## Calculated band gap and formation energy of crystals that contain silicon

This table gives the band gap and formation energy of 10 crystals that contain silicon as calculated with LDA in GPAW 26.7.0. Mean atomic masses were worked out from the formulas and do not depend on the method of calculation.

\begin{tabular}{lrrrr}
\hline
crystal & structure & band gap (eV) & formation energy (eV/atom) & mean atomic mass (u) \\
\hline
TiSi3O8 & Pmmm & 1.08 & -3.082 & 21.68 \\
Sc2Si2O7 & C2/m & 4.42 & -3.502 & 23.46 \\
Y2Si3O9 & P6\_3/mcm & 4.61 & -3.400 & 29.00 \\
Si3Ge3N8 & C2 & 3.21 & -0.806 & 29.59 \\
GeSiC2 & R3m & 0.25 & 0.299 & 31.18 \\
HfSi2O6 & C222 & 4.79 & -3.156 & 36.74 \\
SiGe & Pmma & 0.28 & 0.014 & 50.36 \\
WSiC2 & Pm & 0.00 & 0.291 & 58.99 \\
CuSiSbS & R3m & 0.15 & -0.206 & 61.36 \\
LaRu2Si2 & I4/mmm & 0.00 & -0.870 & 79.44 \\
\hline
\end{tabular}

If only the 4 crystals that contain oxygen are taken, the mean band gap is 3.73 eV. For the crystals that remain it is 0.65 eV. As a rule, where the band gap is larger, the formation energy is lower.

The band gap of SiGe is larger than that of LaRu2Si2, 0.28 eV compared with 0.00 eV, and still its formation energy is higher: 0.014 eV/atom for SiGe, -0.870 eV/atom for LaRu2Si2. The tendency is broken by HfSi2O6 and Sc2Si2O7 as well. Here the larger band gap belongs to HfSi2O6, 4.79 eV as opposed to 4.42 eV, whereas the formation energy is higher for HfSi2O6 (-3.156 eV/atom) than for Sc2Si2O7 (-3.502 eV/atom).